The following table collects Fermi velocity and density for 10 crystals of two elements. These are calculated values, obtained with r2SCAN using GPAW.

| crystal | mean Fermi velocity (×10⁵ m/s) | density (g/cm³) |
|---|---|---|
| NbRu (P4/mmm) | 4.8 | 10.179 |
| TiCo (WC type) | 2.3 | 6.653 |
| SnSb (P6/mmm) | 14.0 | 7.134 |
| ScIr3 (Cu3Au type) | 4.2 | 17.098 |
| ScBi (rock salt) | 6.3 | 7.763 |
| Ba3Sb (Fm-3m) | 3.4 | 5.337 |
| TaCu (R-3m) | 5.6 | 13.165 |
| CeN (rock salt) | 2.1 | 8.006 |
| GaSi2 (CdI2 type) | 13.2 | 4.449 |
| Au3Ge (Fm-3m) | 12.0 | 15.268 |

Among the crystals in the table, SnSb has the highest Fermi velocity (14.0 ×10⁵ m/s), and CeN has the lowest Fermi velocity (2.1 ×10⁵ m/s). If we compare the Fermi velocity with the density, no clear pattern appears in this set of crystals.